Here are minimum optical phonon frequency and elastic constant C13 for 9 crystals that contain nickel. All values come from PET-OMat-S calculations run in UPET 0.3.1.

```
crystal     structure  min. optical phonon at Γ (cm⁻¹)  C13 (GPa)
Zn4GaNi5         P4/m                            77.91      139.5
NiPtSi           P3m1                            92.87      130.4
Fe5Ni4Pt       P4/mmm                            57.75       81.0
Co2Ni2Ru         R-3m                            88.06       89.3
Al4CoNi2Ag     P4/mmm                           106.40      130.5
Al3NiPd          P3m1                           158.95       72.4
Ni6Pt            R-3m                            51.98      121.3
In3NiAg          P3m1                            67.93       45.4
Zn3Ni3AuPt      P-4m2                            77.94      137.0
```

Al3NiPd comes out with the highest minimum optical phonon frequency, 158.95 cm⁻¹. The lowest minimum optical phonon frequency belongs to Ni6Pt, at 51.98 cm⁻¹. Knowing the minimum optical phonon frequency here doesn't tell you much about the elastic constant C13. Splitting the table: the 4 crystals that contain platinum average 70.14 cm⁻¹ in minimum optical phonon frequency, the rest 99.85 cm⁻¹.